The table lists band gap, surface energy, electron affinity and ionisation energy for 7 films that contain oxygen, all calculated at the PBE level with VASP.

| crystal | crystal structure | film | band gap (eV) | surface energy (J/m²) | electron affinity (eV) | ionisation energy (eV) |
|---|---|---|---|---|---|---|
| VMnO4(100) | Pmn2_1 | 8.6 Å | 0.219 | 0.579 | 5.49 | 5.7 |
| LaInCu2O4(010) | C2/m | 5.5 Å | 0.964 | 0.652 | 2.97 | 3.9 |
| YClO(100) | P4/nmm | 9.8 Å | 4.203 | 0.706 | 1.75 | 6.0 |
| Ag2O3(010) | Fdd2 | 13.0 Å | 0.211 | 0.969 | 6.42 | 6.6 |
| InHO2(100) | Pmn2_1 | 5.0 Å | 1.470 | 1.188 | 4.73 | 6.2 |
| ZrO2(010) | P2_1/c | 7.9 Å | 2.043 | 2.179 | 1.68 | 3.7 |
| SiO2(001) | P4_2/mnm | 8.1 Å | 2.406 | 2.471 | 4.41 | 6.8 |

Of all entries, YClO(100) has the largest band gap (4.203 eV) and Ag2O3(010) the smallest (0.211 eV). Sorting by band gap puts the crystals roughly, but not strictly, in order of falling electron affinity. Compare YClO(100) with ZrO2(010). The band gap of YClO(100) is 4.203 eV, that of ZrO2(010) 2.043 eV, and yet the electron affinity of YClO(100) (1.75 eV) is larger than that of ZrO2(010) (1.68 eV).